For 17 crystals of space group Cm that contain sulfur, the formation energy and band gap were calculated with PBE using Quantum ESPRESSO. The results are given below. The mean atomic mass is not a calculated result but follows from the formula. With PBE, calculated band gaps are typically below the measured values. Some of these crystals exist only on paper, and calculations of this type do not tell whether all of them can be made.

```json
[
  {"crystal": "Bi2CS", "mean atomic mass (u)": 115.5, "formation energy (eV/atom)": 0.62, "band gap (eV)": 0.0},
  {"crystal": "ZrHf2SiS8", "mean atomic mass (u)": 61.1, "formation energy (eV/atom)": -1.16, "band gap (eV)": 1.1},
  {"crystal": "Zn2Cd3Te2Se2S", "mean atomic mass (u)": 91.3, "formation energy (eV/atom)": -0.55, "band gap (eV)": 0.4},
  {"crystal": "Ba3PbS2O10", "mean atomic mass (u)": 52.7, "formation energy (eV/atom)": -2.12, "band gap (eV)": 3.5},
  {"crystal": "ScAlGaInS6", "mean atomic mass (u)": 44.9, "formation energy (eV/atom)": -0.94, "band gap (eV)": 1.3},
  {"crystal": "Zn5Te2Se2S", "mean atomic mass (u)": 77.2, "formation energy (eV/atom)": -0.60, "band gap (eV)": 0.9},
  {"crystal": "Hg2TeS", "mean atomic mass (u)": 140.2, "formation energy (eV/atom)": -0.10, "band gap (eV)": 0.0},
  {"crystal": "Mg2TeS", "mean atomic mass (u)": 52.1, "formation energy (eV/atom)": -1.11, "band gap (eV)": 1.9},
  {"crystal": "Cd3HgSe2S2", "mean atomic mass (u)": 95.0, "formation energy (eV/atom)": -0.51, "band gap (eV)": 0.3},
  {"crystal": "Zn6Se5S", "mean atomic mass (u)": 68.3, "formation energy (eV/atom)": -0.71, "band gap (eV)": 1.3},
  {"crystal": "Zr2FeSe2S2", "mean atomic mass (u)": 65.8, "formation energy (eV/atom)": -1.21, "band gap (eV)": 0.0},
  {"crystal": "MnCoSO", "mean atomic mass (u)": 40.5, "formation energy (eV/atom)": -0.74, "band gap (eV)": 0.0},
  {"crystal": "Cd6Se5S", "mean atomic mass (u)": 91.8, "formation energy (eV/atom)": -0.62, "band gap (eV)": 0.6},
  {"crystal": "Mg4ZnCd3Se3S5", "mean atomic mass (u)": 56.1, "formation energy (eV/atom)": -1.01, "band gap (eV)": 1.7},
  {"crystal": "Zn5Cd3Se3S5", "mean atomic mass (u)": 66.3, "formation energy (eV/atom)": -0.69, "band gap (eV)": 1.1},
  {"crystal": "Pb6Se5S", "mean atomic mass (u)": 139.2, "formation energy (eV/atom)": -0.49, "band gap (eV)": 1.2},
  {"crystal": "Mg5Cd3Se3S5", "mean atomic mass (u)": 53.5, "formation energy (eV/atom)": -1.09, "band gap (eV)": 1.8}
]
```

At 0.62 eV/atom, the formation energy of Bi2CS is the highest in the set. That of Ba3PbS2O10, -2.12 eV/atom, is the lowest. In most cases, a higher mean atomic mass goes with a higher formation energy. The tendency does not hold for Zr2FeSe2S2 and MnCoSO. Although Zr2FeSe2S2 has the higher mean atomic mass, 65.8 u compared with 40.5 u, its formation energy of -1.21 eV/atom is lower than the -0.74 eV/atom of MnCoSO.